**Results for crystals that contain silicon: minimum direct gap and shear modulus**

I used tblite 0.8.0 with GFN1-xTB to calculate the minimum direct gap and shear modulus for 12 crystals that contain silicon. The table gives the values I obtained.

| crystal | structure | minimum direct gap (eV) | shear modulus (GPa) |
|---|---|---|---|
| Si6Ge5Sn | Cm | 0.2 | 35 |
| Si5Ge6Sn | Pmm2 | 0.3 | 36 |
| SiGe | Pmc2_1 | 0.4 | 40 |
| Si9Sn | I-4m2 | 0.4 | 40 |
| Si7Ge3 | R3m | 0.9 | 43 |
| Si4GePbN8 | Pm | 2.1 | 63 |
| Si4GePbN8 | I-4 | 2.4 | 78 |
| Si3SnC4 | P-43m | 2.1 | 116 |
| Si3SnC4 | Amm2 | 1.8 | 119 |
| Si7PbC8 | F-43m | 1.8 | 122 |
| Si5SnC6 | C2 | 2.0 | 123 |
| Si4GeSnN8 | R3m | 2.8 | 162 |

The shear modulus ranges from 35 GPa for Si6Ge5Sn to 162 GPa for Si4GeSnN8. Crystals with a higher shear modulus mostly have a larger minimum direct gap as well, though this is a tendency and not a strict rule. For Si3SnC4 (Amm2) and Si4GePbN8 (Pm), the relation is reversed. The shear modulus of Si3SnC4 (Amm2) is higher (119 GPa against 63 GPa), but its minimum direct gap is smaller (1.8 eV against 2.1 eV). A further exception in my data is Si7PbC8 compared with Si4GePbN8 (I-4). Although the shear modulus of Si7PbC8 is higher (122 GPa, against 78 GPa for Si4GePbN8 (I-4)), its minimum direct gap is smaller, at 1.8 eV compared with 2.4 eV. For the 4 crystals that contain carbon, I got a mean shear modulus of 120 GPa, compared with 62 GPa for all other crystals in the table.